The table lists the density of states near the Fermi level and work function of 7 sheets that contain tellurium, calculated with r2SCAN in VASP. Before the calculations, each structure was relaxed using r2SCAN+D3(BJ).

```
crystal             form  DOS within 0.2 eV of the Fermi level (states/eV per atom)  work function (eV)
PtTe            2 layers                                                      0.455               4.717
TiTe2           3 layers                                                      0.396               4.973
In2Te3          2 layers                                                      0.315               5.504
SnTeS           2 layers                                                      0.254               5.016
HfTe2           2 layers                                                      0.168               4.813
WTe2            2 layers                                                      0.148               4.619
ZrHfTe2Se2  single layer                                                      0.107               4.998
```

Sorting the rows by work function leaves the density of states near the Fermi level without any recognisable pattern. The work function hardly separates TiTe2 (4.973 eV) from ZrHfTe2Se2 (4.998 eV). Their densities of states near the Fermi level, 0.396 states/eV per atom and 0.107 states/eV per atom, are clearly apart.